The table below lists the density and mean nearest-neighbour distance of 15 crystals of space group Cmcm, all calculated with r2SCAN+rVV10 in the unnamed plane-wave code.

| crystal | density (g/cm³) | mean nearest-neighbour distance (Å) |
|---|---|---|
| Na9Pb4 | 4.62 | 3.18 |
| Na9Sn4 | 3.17 | 3.10 |
| ZrAg | 8.42 | 2.87 |
| ScZnCu | 6.09 | 2.59 |
| ScZnNi | 6.20 | 2.54 |
| Ge2Te | 5.44 | 2.51 |
| YBiSeO2 | 7.66 | 2.46 |
| VSi2 | 4.63 | 2.44 |
| SrCuO2 | 5.72 | 2.10 |
| Pb3TeO6 | 7.03 | 2.05 |
| KTaO3 | 4.52 | 2.02 |
| TaAgO3 | 6.62 | 1.96 |
| Pb3SeO6 | 7.09 | 1.96 |
| Pb3SO6 | 7.11 | 1.88 |
| MgSiO3 | 4.13 | 1.84 |

Within this table, the mean nearest-neighbour distance and the density show no clear relation to each other.